Each row gives the Poisson's ratio, linear thermal expansion coefficient at 300 K and heat capacity at 300 K of one of 6 crystals that contain sodium, as calculated with PBE in VASP.

```
crystal	Poisson's ratio	linear thermal expansion at 300 K (×10⁻⁶/K)	isobaric heat capacity at 300 K (J/(K·mol of atoms))
KNa3Cl4 (Pm-3m)	0.258	48	26
NaI (rock salt)	0.269	47	27
NaBr (rock salt)	0.252	45	26
KNa3F4 (Pm-3m)	0.247	44	25
Na2O (antifluorite)	0.227	28	23
Na2S (antifluorite)	0.235	26	24
```

On the whole, sorting by Poisson's ratio also sorts by heat capacity at 300 K, with some departures. Poisson's ratio ranges from 0.227 for Na2O to 0.269 for NaI.